The table lists the net spin moment per atom and density of states near the Fermi level of 12 crystals of three elements, calculated with r2SCAN in VASP. The structures had been relaxed beforehand with LDA. Mean atomic masses come from the chemical formulas, not from the calculations.

| crystal | net moment per atom (μB) | DOS within 0.2 eV of the Fermi level (states/eV per atom) | mean atomic mass (u) |
|---|---|---|---|
| Mg2CuO3 (P-3m1) | 0.167 | 0.675 | 26.69 |
| TiClF (P6_3/mmc) | 0.413 | 0.578 | 34.10 |
| NbCrN2 (R-3m) | 0.473 | 0.451 | 43.23 |
| FeCoNi (C2/m) | 1.674 | 0.726 | 57.82 |
| MnFeCo6 (P4/mmm) | 1.949 | 0.687 | 58.05 |
| NbAlCo6 (P4/mmm) | 0.712 | 0.792 | 59.19 |
| NaSmS2 (R-3m) | 1.250 | 0.355 | 59.37 |
| Co3Ni3Pt2 (P4mm) | 1.090 | 0.892 | 92.88 |
| Fe3Pd4Pt (I4/mmm) | 1.405 | 0.494 | 98.54 |
| Mn3Re3Sn2 (Pm) | 0.996 | 0.632 | 120.11 |
| Co3Au3Sn2 (R3m) | 0.602 | 0.579 | 125.64 |
| HfTa2Fe (P4/mmm) | 0.206 | 0.753 | 149.06 |

- The largest net spin moment per atom in the table belongs to MnFeCo6 (1.949 μB), the smallest to Mg2CuO3 (0.167 μB).
- Comparing mean atomic mass with net spin moment per atom across the table reveals no clear pattern.
- Averaged over the 4 entries that contain iron, the net spin moment per atom is 1.308 μB. For the rest it is 0.713 μB.
- Compare MnFeCo6 and NbAlCo6. Their mean atomic masses are close, 58.05 u and 59.19 u, yet their net spin moments per atom are 1.949 μB and 0.712 μB.